## Calculated mean nearest-neighbour distance and density of crystals of space group P4/nmm

For 18 crystals of space group P4/nmm, the mean nearest-neighbour distance and density were calculated with PET-OMAD-S in UPET. The results are given in the following table. The mean atomic mass is included for reference. It is determined by the formula, not by the calculations.

```
crystal   mean atomic mass (u)  mean nearest-neighbour distance (Å)  density (g/cm³)
LiBeP                     15.6                                 2.33              2.0
LiAlSi                    20.7                                 2.58              2.0
KLiS                      26.0                                 2.73              2.1
Al2GaN3                   27.6                                 2.02              5.3
LiBeAs                    30.3                                 2.42              3.6
LiBe2Ge2                  34.0                                 2.38              4.0
MoO3                      36.0                                 1.80              4.2
RbLiS                     41.5                                 2.78              3.0
LiBeSb                    45.9                                 2.62              4.4
BaZrN2                    64.1                                 2.22              6.0
Ti2Pd                     67.4                                 2.66              7.1
Be2Ge2Pb                  74.1                                 2.54              7.4
NaMgBi                    85.4                                 3.05              5.0
WSe3                     105.2                                 2.34              5.4
CaTi2Pb2                 110.0                                 2.91              7.2
LaCuSb2                  111.5                                 2.91              7.7
PdIrGe                   123.8                                 2.41             13.4
TaNb                     136.9                                 2.83             12.9
```

In general, crystals with a higher density also have a higher mean atomic mass, although the relation is not strict. This does not hold for Al2GaN3 and RbLiS. The density is 5.3 g/cm³ for Al2GaN3 and 3.0 g/cm³ for RbLiS, whereas the mean atomic mass is 27.6 u for Al2GaN3 and 41.5 u for RbLiS, so that the mean atomic mass of Al2GaN3 is lower.

Density is mean atomic mass over volume per atom, so RbLiS can be less dense than Al2GaN3 while having heavier atoms. Its volume per atom of 22.854 Å³, against 8.680 Å³ for Al2GaN3, explains the difference. The comparison of BaZrN2 with NaMgBi also runs counter to the tendency, since BaZrN2 has a higher density than NaMgBi, 6.0 g/cm³ against 5.0 g/cm³, but its mean atomic mass of 64.1 u is lower than the 85.4 u found for NaMgBi. Although the atoms of NaMgBi are heavier, its density is lower than that of BaZrN2. This follows from the larger volume per atom: 28.610 Å³ for NaMgBi and 17.854 Å³ for BaZrN2. Al2GaN3 and WSe3 have almost equal densities, 5.3 g/cm³ and 5.4 g/cm³. Their mean atomic masses, however, are clearly different: 27.6 u and 105.2 u. A mean density of 3.0 g/cm³ is obtained for the 7 crystals that contain lithium, against 7.4 g/cm³ for all others.